# Sheets that contain antimony and their band gap and mean nearest-neighbour distance

For 8 sheets that contain antimony, we compute the band gap and mean nearest-neighbour distance with PBE, using SIESTA, and collect the results in the table below.

| crystal | band gap (eV) | mean nearest-neighbour distance (Å) |
|---|---|---|
| YSbTe2Se | 1.3 | 2.9647 |
| ScBiSb2Te4Se2 | 1.0 | 2.9556 |
| Sc3BiSb4Te8Se4 | 0.9 | 2.8897 |
| ScBi3Sb4Te8Se4 | 0.9 | 2.9559 |
| Sb2TeSe2 | 0.8 | 2.9276 |
| GaSbSe3 | 0.0 | 2.7439 |
| GaGeSbTe4 | 0.0 | 2.9284 |
| NiSb2Te4 | 0.0 | 2.8933 |

As a rule, the table shows a larger mean nearest-neighbour distance for crystals whose band gap is larger. Compared with GaGeSbTe4, Sc3BiSb4Te8Se4 goes against the trend. It has a larger band gap, 0.9 eV instead of 0.0 eV, and still its mean nearest-neighbour distance of 2.8897 Å is smaller than the 2.9284 Å of GaGeSbTe4.